The table lists formation energy and mean nearest-neighbour distance for 13 crystals that contain cadmium, all computed with MACE-MPA-0 in MACE 0.3.16.

```
crystal	structure	formation energy (eV/atom)	mean nearest-neighbour distance (Å)
CdSeO3	R-3c	-0.71	1.9397
CdTiO3	R-3	-2.42	1.9611
Zn6CdO7	C2/m	-1.37	2.1371
Mg2CdO3	P-3m1	-2.23	2.1817
Ba4Zn3CdSe4O4	Pm	-1.67	2.3247
MgCd2HgS4	P1	-0.71	2.5237
Cd4SeS3	Amm2	-0.64	2.5901
Cd3PbS4	R3m	-0.56	2.6035
AlCdNiCu	F-43m	0.04	2.6497
AlCd2Pd	Pm	-0.27	2.6864
CaCdAsI	Pmm2	-0.78	2.7701
ZnCd2Te3	P3m1	-0.48	2.7854
HgCdTe2	F-43m	-0.34	2.8778
```

A larger mean nearest-neighbour distance usually goes with a higher formation energy. One exception is Ba4Zn3CdSe4O4. Its mean nearest-neighbour distance is larger than that of CdSeO3 (2.3247 Å vs 1.9397 Å), but its formation energy is lower (-1.67 eV/atom vs -0.71 eV/atom). Split the table: the 5 crystals that contain oxygen average -1.68 eV/atom in formation energy, the others -0.47 eV/atom.